Computed density of states near the Fermi level and density in crystals that contain titanium

Here you find 11 crystals that contain titanium with their density of states near the Fermi level and density, all calculated with vdW-DF-cx using SIESTA.

```
crystal             DOS within 0.2 eV of the Fermi level (states/eV per atom)  density (g/cm³)
Ti2CS (P6_3/mmc)                                                          0.3            4.716
Ti3NbSi4 (Pm)                                                             0.5            4.861
Ti2VMoSi4 (Pmm2)                                                          0.6            5.161
Sr2TiRuO6 (P4/mmm)                                                        0.4            5.856
TiMoTe2S2 (P-6m2)                                                         0.8            5.982
HfTiV2Si4 (R3m)                                                           0.8            6.103
ZrTiGe2 (P-6m2)                                                           0.2            6.281
TiIn3O6 (R3)                                                              0.3            6.451
Ti2TaNbN4 (P2/m)                                                          0.4            8.790
Ti3Ir (Pm-3n)                                                             1.4            9.090
TiOs (CsCl type)                                                          0.2           13.658
```

I find no clear connection between density and density of states near the Fermi level among these crystals.

Keep in mind that these calculations say nothing about whether each crystal can actually be made. Some are known only on paper.